The table lists the work function and density of states near the Fermi level of 17 films that contain oxygen, calculated with LDA in SIESTA. A relaxation with PBE provides the crystal structures used here.

| crystal | crystal structure | film | work function (eV) | DOS within 0.2 eV of the Fermi level (states/eV per atom) |
|---|---|---|---|---|
| NbO2(100) | C2/m | 18.5 Å | 3.159 | 0.3 |
| IrWO4(001) | P2_1/c | 5.2 Å | 6.091 | 0.6 |
| Ca3Cu2Cl2O4(101) | I4/mmm | 3.8 Å | 5.525 | 0.3 |
| PtIrO4(100) | P-42_1m | 9.1 Å | 6.812 | 0.6 |
| RuWO4(100) | – | 10 Å, O at the surface | 5.881 | 0.7 |
| Fe2O3(0001) | R-3c | 8.9 Å | 4.128 | 1.1 |
| Hf3WO8(100) | Cmmm | 3.4 Å | 6.503 | 1.0 |
| TaWO4(010) | Cmmm | 14.2 Å | 5.297 | 0.5 |
| Ti2O3(0001) | R-3c | 4.7 Å | 3.626 | 0.6 |
| Fe2NiNO(110) | I4mm | 4.0 Å | 4.714 | 0.9 |
| TiRuO4(100) | P-42_1m | 9.3 Å | 6.519 | 0.7 |
| TiVO4(100) | I-4m2 | 3.8 Å | 5.050 | 0.6 |
| VO2(100) | P4_2/mnm | 4.6 Å | 5.643 | 0.4 |
| Nb2CO(11-20) | P-6m2 | 4.5 Å | 3.648 | 0.8 |
| TiTaO4(010) | Cmmm | 13.6 Å | 4.699 | 0.5 |
| TaNb3O8(010) | Cmmm | 3.5 Å | 5.683 | 0.6 |
| Li2CrO3(010) | Cc | 12.7 Å | 4.974 | 0.4 |

The work function peaks at 6.812 eV for PtIrO4(100) and bottoms out at 3.159 eV for NbO2(100). Knowing the density of states near the Fermi level tells us little about the work function here. The 3 crystals that contain niobium have a mean work function of 4.163 eV, the others one of 5.390 eV.